The table below lists the maximum gap near the Fermi level and substitution energy of 7 sulfur-doped crystals, calculated with PBEsol in SIESTA.

```
crystal     crystal structure                                                              defect  max. gap near the Fermi level (eV)  substitution energy (eV)
InBi2SbTe6                  –                                    S-doped, sheet, cell of 20 atoms                                0.39                    -0.142
ZnCd2Te2Se               P3m1                                           S-doped, cell of 24 atoms                                0.46                    -0.139
GaInN2                   P3m1   S-doped, +1% biaxial strain in the (0001) plane, cell of 36 atoms                                0.30                     1.191
Sc2InN3                  Immm  S-doped, +2.4% biaxial strain in the (001) plane, cell of 30 atoms                                1.13                     1.317
Ge4P2BrCl                   –                                    S-doped, sheet, cell of 32 atoms                                1.11                     1.310
Ca6PtO8                 Fm-3m                                           S-doped, cell of 60 atoms                                1.87                     4.037
BN                   wurtzite                                           S-doped, cell of 36 atoms                                4.05                     8.589
```

- Of the crystals in the table, S-doped BN has the highest substitution energy (8.589 eV) and S-doped InBi2SbTe6 the lowest (-0.142 eV).
- A higher substitution energy generally goes together with a larger maximum gap near the Fermi level in this table.
- S-doped GaInN2 and S-doped InBi2SbTe6 run against this tendency. S-doped GaInN2 has the higher substitution energy of the two (1.191 eV against -0.142 eV), yet its maximum gap near the Fermi level is smaller (0.30 eV against 0.39 eV).
- Of the crystals in the table, 3 contain indium. Their mean substitution energy is 0.789 eV, while that of the other crystals is 3.449 eV.

All defects are taken as neutral. Their energies are given for exchange of atoms with the pure elements.